Table of minimum optical phonon frequency, mean nearest-neighbour distance and formation energy for crystals of space group P3m1

Below are calculated values of the minimum optical phonon frequency, mean nearest-neighbour distance and formation energy for 11 crystals of space group P3m1. The method is PBE, and the program is VASP.

| crystal | min. optical phonon at Γ (cm⁻¹) | mean nearest-neighbour distance (Å) | formation energy (eV/atom) |
|---|---|---|---|
| HgPbSe2 | 14 | 2.7801 | -0.28 |
| Be2Hg2SeS3 | 18 | 2.2943 | -0.39 |
| Be2CdHgS4 | 33 | 2.2195 | -0.56 |
| LaLuSO2 | 44 | 2.2396 | -2.78 |
| GaCuSeS | 51 | 2.3453 | -0.40 |
| HfCdSbN | 59 | 2.2734 | 0.00 |
| AlGa2P3 | 72 | 2.3818 | -0.49 |
| BaGaSnH | 86 | 2.2347 | -0.52 |
| Al2GaP2N | 87 | 2.1542 | -0.46 |
| AlBSbP | 89 | 2.1702 | -0.08 |
| ScAlInN3 | 126 | 2.1909 | -0.84 |

The minimum optical phonon frequency ranges from 14 cm⁻¹ for HgPbSe2 to 126 cm⁻¹ for ScAlInN3. Crystals with a higher minimum optical phonon frequency mostly have a smaller mean nearest-neighbour distance. There are exceptions. The tendency fails for AlGa2P3 and Be2CdHgS4. Of the two, AlGa2P3 has the higher minimum optical phonon frequency, with 72 cm⁻¹ against 33 cm⁻¹. But the mean nearest-neighbour distance of AlGa2P3 is larger: 2.3818 Å against 2.2195 Å.